Below, 9 point defects in crystals that contain carbon are compared by their change in volume per atom and distance to the site's neighbours, each calculated with WC as implemented in GPAW 26.7.0.

| crystal | crystal structure | defect | change in volume (%) | mean distance to neighbours (Å) |
|---|---|---|---|---|
| C | diamond | Se-doped, cell of 54 atoms | 4.396 | 1.842 |
| Cr2AlC | P6_3/mmc | 25% V | 2.122 | 2.001 |
| NbSiC2 | P3m1 | 25% N | -2.371 | 2.024 |
| MoSiC2 | P3m1 | 25% Nb | 1.318 | 2.099 |
| Ti2CN | R-3m | 25% O | 0.359 | 2.178 |
| HfMoCO | P3m1 | 25% Nb | -1.227 | 2.285 |
| ZrSiC2 | R3m | As-doped, cell of 28 atoms | 3.651 | 2.459 |
| Si3Ge3SnC | Pm | 16.7% As | 0.346 | 2.505 |
| Nb2AlC | P6_3/mmc | 25% Sn | 2.154 | 3.047 |

The largest change in volume per atom in the table belongs to Se-doped C (4.396 %), and the smallest to NbSiC2 with 25% N (-2.371 %). For these crystals, the distance to the site's neighbours and the change in volume per atom appear to vary independently of each other. A close match in distance to the site's neighbours does not guarantee a similar change in volume per atom. For As-doped ZrSiC2 and Si3Ge3SnC with 16.7% As, the distance to the site's neighbours is 2.459 Å and 2.505 Å, while the change in volume per atom is 3.651 % and 0.346 %.